For 11 films that contain oxygen, the ionisation energy, minimum direct gap and electron affinity listed here were calculated with r2SCAN+rVV10, using VASP 6.6.1. Prior to the calculations, r2SCAN was used to relax the crystal structures.

```
crystal         crystal structure    film  ionisation energy (eV)  minimum direct gap (eV)  electron affinity (eV)
Sc2HfGeO7(010)                 Cm   4.4 Å                    6.00                      3.9                     2.2
KClO3(010)                 P2_1/m  11.2 Å                    7.02                      5.7                     1.3
LiHC2O2(010)                  P-1   4.7 Å                    6.49                      3.3                     3.2
MgSiO3(001)                  C2/c   7.4 Å                    6.18                      3.9                     2.4
ZrGeO4(010)                P2_1/c   9.3 Å                    7.93                      3.5                     4.4
SnSiO4(010)              P2_12_12   7.4 Å                    7.32                      2.3                     5.1
TiGeO4(010)                  Cmmm   6.4 Å                    8.23                      2.2                     6.1
TiO2(100)                  rutile   9.2 Å                    8.04                      2.8                     5.3
In2O3(0001)                  R-3c   7.4 Å                    6.75                      2.1                     4.7
NbVO5(010)                     Cm   9.2 Å                    7.02                      2.2                     5.0
SiO2(001)                  rutile   9.4 Å                    7.04                      3.3                     3.8
```

Of the crystals listed, KClO3(010) has the largest minimum direct gap, 5.7 eV, and In2O3(0001) the smallest, 2.1 eV. Crystals with a larger electron affinity mostly have a smaller minimum direct gap. One exception is TiO2(100): its electron affinity is larger than that of In2O3(0001) (5.3 eV against 4.7 eV), yet its minimum direct gap, 2.8 eV, is larger than that of In2O3(0001), 2.1 eV.